Calculated elastic constant C13 and density of crystals of space group P-4m2

This table gathers calculated values of elastic constant C13 and density for 14 crystals of space group P-4m2. The calculations used PET-OMat-S and were run in UPET.

| crystal | C13 (GPa) | density (g/cm³) |
|---|---|---|
| FeNi3Pt4 | 169 | 15.8 |
| InBN2 | 140 | 6.3 |
| HfSiC2 | 127 | 7.2 |
| MnFeNi3Ir3 | 109 | 14.3 |
| Li2Co3Ni3C2 | 77 | 6.3 |
| ZrHfSiGeS2 | 74 | 7.0 |
| Cu3SnO | 72 | 7.2 |
| MnHgS2 | 49 | 5.5 |
| LiLa2NiSb4 | 48 | 6.9 |
| MnAl2FeSn2 | 34 | 6.5 |
| RbInCuN2 | 26 | 4.8 |
| CsVCuN2 | 26 | 5.2 |
| KLiMoN2 | 24 | 3.5 |
| CsNaSnN2 | 18 | 4.4 |

In this set, the density spans 3.5 g/cm³ (KLiMoN2) to 15.8 g/cm³ (FeNi3Pt4). The density and the elastic constant C13 broadly rise together: where the density is higher, the elastic constant C13 is mostly higher. Cu3SnO and InBN2 go against this trend: Cu3SnO has the higher density of the two (7.2 g/cm³ against 6.3 g/cm³), yet its elastic constant C13 is lower (72 GPa against 140 GPa).